The table below lists the Fermi velocity and density of states near the Fermi level of 18 crystals that contain rhenium. All values were calculated with PBE in FLEUR. A different method, PBEsol, had been used to relax the crystal structures before these calculations were made.

```
crystal      structure  mean Fermi velocity (×10⁵ m/s)  DOS within 0.2 eV of the Fermi level (states/eV per atom)
Al2Re        CdI2 type                            8.06                                                       0.23
Re3N             P-6m2                            6.03                                                       0.44
MgTaZnRe         F-43m                            5.61                                                       0.49
AgRe2             Fmmm                            6.63                                                       0.61
ScTaZnRe         F-43m                            3.34                                                       0.64
ReW3              R-3m                            6.55                                                       0.70
YTaZnRe          F-43m                            3.31                                                       0.72
AlRe3             R-3m                            4.74                                                       0.72
ReW2              Fmmm                            6.77                                                       0.75
AlFeRe2           Pmmm                            3.58                                                       0.77
AlCoNiRe          P4mm                            2.67                                                       0.78
ReW          CsCl type                            6.41                                                       0.85
TiNb2Re           P2/m                            4.00                                                       1.02
NiReP     half-Heusler                            2.16                                                       1.03
NiReBi    half-Heusler                            2.68                                                       1.13
NiReAs    half-Heusler                            1.88                                                       1.28
Ru2ReSi        Heusler                            2.46                                                       1.34
NiReGe    half-Heusler                            1.89                                                       1.37
```

The lowest Fermi velocity in this set, 1.88 ×10⁵ m/s, belongs to NiReAs, and the highest Fermi velocity, 8.06 ×10⁵ m/s, belongs to Al2Re. In general, the density of states near the Fermi level tends to be lower where the Fermi velocity is higher. This is a tendency, not a strict rule. The trend does not hold everywhere. Compared with ScTaZnRe, ReW has a higher Fermi velocity (6.41 ×10⁵ m/s against 3.34 ×10⁵ m/s), but its density of states near the Fermi level is higher (0.85 states/eV per atom against 0.64 states/eV per atom).

Some of the crystals considered here exist only on paper, and calculations of this kind cannot show whether all of them can be made.